This table reports the mean nearest-neighbour distance and Debye temperature of 8 crystals that contain barium, calculated with PET-OMAD-S+D3(BJ) using UPET 0.3.1. Mean atomic masses were obtained from the formulas and are not outputs of the calculations.

| crystal | structure | mean nearest-neighbour distance (Å) | mean atomic mass (u) | elastic Debye temperature (K) |
|---|---|---|---|---|
| Ba2TiSnO6 | Fm-3m | 2.146 | 53.72 | 548.27 |
| BaSnO3 | cubic perovskite | 2.219 | 60.81 | 510.35 |
| BaSrZnMoO6 | F-43m | 2.104 | 48.23 | 466.55 |
| BaNa2S2 | P-3m1 | 2.833 | 49.49 | 288.50 |
| K2BaS2 | P-3m1 | 3.036 | 55.93 | 220.52 |
| BaAg2S2 | P-3m1 | 2.669 | 83.44 | 205.59 |
| BaCl2 | fluorite | 3.102 | 69.41 | 156.80 |
| BaSeS | Cc | 2.578 | 82.79 | 145.08 |

In most cases, a higher Debye temperature goes together with a lower mean atomic mass. One deviation concerns Ba2TiSnO6 and BaSrZnMoO6, where the Debye temperature is higher for Ba2TiSnO6 (548.27 K, compared with 466.55 K for BaSrZnMoO6) but the mean atomic mass of Ba2TiSnO6 (53.72 u) is higher than that of BaSrZnMoO6 (48.23 u).

Likewise, BaSnO3 shows the higher Debye temperature when compared with BaNa2S2 (510.35 K and 288.50 K, respectively), but its mean atomic mass is higher (60.81 u against 49.49 u). At the upper end of the range of Debye temperature lies Ba2TiSnO6 with 548.27 K, and at the lower end BaSeS with 145.08 K.